Density and lattice parameter a of crystals of space group P-3m1 that contain nitrogen from calculation

Below are 6 crystals of space group P-3m1 that contain nitrogen. For each one, SevenNet calculations at the SevenNet-l3i5+D3(BJ) level give the density and lattice parameter a shown.

| crystal | density (g/cm³) | a (Å) |
|---|---|---|
| Li2HfN2 | 7.6 | 3.2216 |
| Li2SnN2 | 5.4 | 3.2663 |
| Li2ZrN2 | 4.4 | 3.2673 |
| GdY2N3 | 7.1 | 3.4664 |
| CaMg2N2 | 3.0 | 3.5183 |
| Sc3GaN4 | 4.3 | 3.6286 |

The lattice parameter a and the density mostly move in opposite directions: where the lattice parameter a is larger, the density is usually lower. GdY2N3 and Li2SnN2 go against the tendency. The lattice parameter a of GdY2N3 is larger (3.4664 Å, compared with 3.2663 Å), and still its density is higher: 7.1 g/cm³ compared with 5.4 g/cm³.